The table below holds 12 crystals that contain germanium. Its columns give the formation energy and mean nearest-neighbour distance. The values come from calculations with PBE in GPAW. Unlike the other columns, the mean atomic mass is not computed. It is taken from the formula.

```
crystal             mean atomic mass (u)  formation energy (eV/atom)  mean nearest-neighbour distance (Å)
YAuGe (P6_3mc)                    119.50                     −0.8648                                2.767
TiGeO4 (I4_1md)                    30.75                     −2.2587                                1.920
NiPdGe2 (P2_1/m)                   77.59                     −0.3686                                2.419
SiGe (P2/c)                        50.36                      0.2843                                2.535
Li3Ge2 (P4/mbm)                    33.22                     −0.2603                                2.633
TaNb2Ge6 (C222)                    89.17                     −0.3200                                2.684
TiGeSnC (Pmm2)                     62.80                      0.3567                                2.220
GeSnO4 (Pnc2)                      42.56                     −1.5612                                1.922
ZrSi3Ge3C (R3m)                    50.67                      0.1893                                2.141
Ti3NbSi2Ge2 (Pmmm)                 54.74                     −0.4418                                2.613
ZrHfSiGeO8 (I-4m2)                 41.54                     −2.8045                                1.783
NbVW2Si4Ge4 (Pmma)                 76.20                     −0.2167                                2.638
```

The range of the mean nearest-neighbour distance runs from 1.783 Å for ZrHfSiGeO8 to 2.767 Å for YAuGe. The mean atomic mass and the mean nearest-neighbour distance tend to go together. A higher mean atomic mass mostly comes with a larger mean nearest-neighbour distance. TiGeSnC and Li3Ge2 do not fit the tendency. TiGeSnC has a higher mean atomic mass (62.80 u, against 33.22 u for Li3Ge2). Its mean nearest-neighbour distance is smaller all the same (2.220 Å, against 2.633 Å). Keep one limit in mind. Such calculations cannot show that every crystal here can be made. Some have only been described on paper.